**Elastic constant C11 and Debye temperature of crystals of space group P-43m**

For 9 crystals of space group P-43m, the elastic constant C11 and Debye temperature were calculated with MACE-MPA-0, using MACE. The values are given in the table below.

```json
[
  {"crystal": "KSrIn3P4", "C11 (GPa)": 58.5, "elastic Debye temperature (K)": 158},
  {"crystal": "In4Sb3As", "C11 (GPa)": 56.3, "elastic Debye temperature (K)": 186},
  {"crystal": "Nb2Cd3P4", "C11 (GPa)": 121.3, "elastic Debye temperature (K)": 250},
  {"crystal": "Al4Sb3As", "C11 (GPa)": 80.0, "elastic Debye temperature (K)": 281},
  {"crystal": "Ge7C", "C11 (GPa)": 104.7, "elastic Debye temperature (K)": 285},
  {"crystal": "GdY3Ni4Sb4", "C11 (GPa)": 183.5, "elastic Debye temperature (K)": 325},
  {"crystal": "V4Ni4Si3Pb", "C11 (GPa)": 204.6, "elastic Debye temperature (K)": 384},
  {"crystal": "Ge5C3", "C11 (GPa)": 233.5, "elastic Debye temperature (K)": 445},
  {"crystal": "InB3P4", "C11 (GPa)": 150.6, "elastic Debye temperature (K)": 457}
]
```

Crystals with a higher Debye temperature mostly have a higher elastic constant C11 as well. An exception is found in InB3P4 and V4Ni4Si3Pb: InB3P4 has the higher Debye temperature of the two (457 K against 384 K), yet its elastic constant C11 is lower than that of V4Ni4Si3Pb (150.6 GPa against 204.6 GPa). In this set, the elastic constant C11 is highest for Ge5C3 and lowest for In4Sb3As, with values of 233.5 GPa and 56.3 GPa.